Crystals of space group C2 and their lattice parameter c and volume per atom

This table gives lattice parameter c and volume per atom for 7 crystals of space group C2. The values are not measured. They were calculated with PW91, using VASP.

\begin{tabular}{lrr}
\hline
crystal & c (Å) & volume per atom (Å³) \\
\hline
YScAl2N4 & 5.38 & 11.069 \\
Si2SnO6 & 5.77 & 14.889 \\
HfSi2O6 & 5.88 & 16.227 \\
Cu2IN & 6.68 & 20.352 \\
W2MoSi4Ge2 & 6.71 & 14.292 \\
W2MoSi3Ge3 & 6.75 & 14.600 \\
W2MoSiGe5 & 6.80 & 15.256 \\
\hline
\end{tabular}

In this table, the volume per atom and the lattice parameter c show no clear relation. Among these crystals, the volume per atom ranges from 11.069 Å³ for YScAl2N4 to 20.352 Å³ for Cu2IN.

With PW91, calculated volumes tend to be slightly too large. As a result, the densities come out slightly too low. This type of calculation does not establish that all of these crystals can be made, and some of them have never existed outside calculations.